The table lists the density of states near the Fermi level and maximum atomic spin moment of 17 point defects in crystals that contain nickel, calculated with PBE in VASP.

```
crystal      crystal structure                                                             defect  DOS within 0.4 eV of the Fermi level (states/eV per atom)  max. spin moment of an atom (μB)
Fe6Co5Ni                  Pmmm                         Co vacancy (site 2 of 3), cell of 23 atoms                                                       0.83                               2.8
LaNi5                   P6/mmm                                                            16.7% Y                                                       1.11                               0.4
Al2CoNi                 P4/mmm                                                           12.5% Au                                                       0.46                               0.6
FeNi4Ir2Ge                Pmmm                    25% Cu, −0.5% biaxial strain in the (100) plane                                                       0.84                               2.9
MnNi6O8                  Fm-3m                          O vacancy (6-fold site), cell of 29 atoms                                                       0.56                               2.7
Al2NiCu                     Cm                                                             25% Fe                                                       0.35                               1.2
CoNiPd2                 P4/mmm                                                             25% Cu                                                       1.31                               2.0
MnNiGe                P6_3/mmc                                                           8.33% Au                                                       0.68                               3.1
MnCoNi6                 P4/mmm                                Ni-on-Co antisite, cell of 32 atoms                                                       1.23                               3.4
Mn2FeCo3Ni6               Pmm2                                                           16.7% Li                                                       1.08                               3.2
FeNiPt                      Cm  Pt-on-Fe antisite (next to 3 Fe, 6 Ni and 3 Pt), cell of 36 atoms                                                       1.00                               3.0
Fe3Co2Ni                P4/mmm                                                           11.1% Pt                                                       0.94                               2.8
Zn5Ni4Ag                P4/mmm                                                             25% Fe                                                       0.45                               2.4
Fe2CoNi                 P4/mmm                                                             25% Cu                                                       1.10                               2.7
CoNiCu                    P3m1                                Ni-on-Co antisite, cell of 27 atoms                                                       1.11                               1.7
AlNi                 CsCl type                                         Mn-doped, cell of 32 atoms                                                       0.48                               3.4
FeNi                      P4mm                                                             25% Al                                                       0.83                               2.7
```

CoNiPd2 with 25% Cu has the highest density of states near the Fermi level in the table, 1.31 states/eV per atom, and Al2NiCu with 25% Fe the lowest, 0.35 states/eV per atom. The maximum atomic spin moment does not follow the density of states near the Fermi level in any clear way here.